Here are calculated values for 6 crystals of space group I4/mmm that contain tin, covering density and lattice parameter a, obtained with rSCAN using VASP 6.6.1. The mean atomic mass in the table is not a calculated result but follows directly from the formula.

```
crystal   mean atomic mass (u)  density (g/cm³)  a (Å)
SnPb2Se3                 128.3              7.5  4.325
Sn                       118.7              7.2  3.531
NdAu2Sn2                 155.1             10.5  4.705
Sn5SeS4                   80.1              5.3  4.134
Sn4PbTe5                 132.0              6.7  4.534
Sn3Te2S                  107.2              6.0  4.398
```

- There is a general tendency for the lattice parameter a to be larger where the mean atomic mass is higher, with some exceptions.
- This does not hold for SnPb2Se3 and Sn3Te2S: the mean atomic mass of SnPb2Se3 is higher (128.3 u compared with 107.2 u), but its lattice parameter a is smaller, 4.325 Å against 4.398 Å.
- Looking at the lattice parameter a, the extremes are NdAu2Sn2 at 4.705 Å and Sn at 3.531 Å.